The 8 crystals of space group C2/m in the table below are compared by their mean nearest-neighbour distance and density, which were computed with VASP at the r2SCAN level.

| crystal | mean nearest-neighbour distance (Å) | density (g/cm³) |
|---|---|---|
| Ba2LaSbO6 | 2.186 | 6.5 |
| ZrHfTi4N6 | 2.136 | 7.3 |
| Zr3CN2 | 2.301 | 7.0 |
| HfTiMo2S8 | 2.435 | 4.8 |
| Ca2ScRuO6 | 2.038 | 4.5 |
| Cu3SbTe4 | 2.696 | 7.1 |
| ZrNb5C6 | 2.237 | 7.5 |
| Y2AlN3 | 2.174 | 5.3 |

There is no clear link between the density and the mean nearest-neighbour distance in the data collected here. The mean nearest-neighbour distance ranges from 2.038 Å for Ca2ScRuO6, which has the smallest mean nearest-neighbour distance, up to 2.696 Å for Cu3SbTe4, which has the largest mean nearest-neighbour distance. Calculations like these do not establish whether all of the crystals can be made in practice, and some of them exist only on paper.